Calculations with UPET 0.3.1 at the PET-OMAD-S level have now been completed for 12 crystals of three elements, and the table gives their minimum optical phonon frequency and volume per atom. The column of mean atomic masses follows from each formula and needs no calculation.

| crystal | structure | mean atomic mass (u) | min. optical phonon at Γ (cm⁻¹) | volume per atom (Å³) |
|---|---|---|---|---|
| SnPbTe2 | P4/nmm | 145.28 | 15.34 | 32.3 |
| CuAu3Sn2 | Immm | 148.65 | 20.25 | 18.8 |
| LiLa2Rh2 | P4/mbm | 98.12 | 25.05 | 22.2 |
| CaMgTe2 | P3m1 | 79.90 | 26.46 | 38.1 |
| GaIn4P5 | I-4m2 | 68.39 | 53.86 | 24.3 |
| In2CS | R3m | 68.43 | 65.51 | 20.6 |
| GaCu6Sn | Pmm2 | 71.21 | 89.97 | 12.9 |
| Ta2HgMo | Heusler | 164.61 | 103.79 | 17.4 |
| InAuPd | half-Heusler | 139.40 | 115.30 | 20.3 |
| W3Si5Ge | Fmm2 | 84.95 | 133.33 | 13.6 |
| Li6ZnO4 | P4_2/nmc | 15.55 | 133.37 | 8.9 |
| Sc3NbN4 | Pm-3m | 35.48 | 226.58 | 10.8 |

With some exceptions, the crystals whose minimum optical phonon frequency is higher show a smaller volume per atom. Against this trend, GaIn4P5 has a higher minimum optical phonon frequency than CuAu3Sn2 (53.86 cm⁻¹ and 20.25 cm⁻¹), but its volume per atom of 24.3 Å³ is larger than the 18.8 Å³ of CuAu3Sn2. One more exception appears for InAuPd and GaCu6Sn. Even though InAuPd has the higher minimum optical phonon frequency, 115.30 cm⁻¹ versus 89.97 cm⁻¹ for GaCu6Sn, the volume per atom of InAuPd is larger, with 20.3 Å³ versus 12.9 Å³. The highest minimum optical phonon frequency in the table belongs to Sc3NbN4, at 226.58 cm⁻¹, and the lowest to SnPbTe2, at 15.34 cm⁻¹. On average, the minimum optical phonon frequency comes to 41.85 cm⁻¹ for the 3 crystals that contain tin, against 98.14 cm⁻¹ for the rest.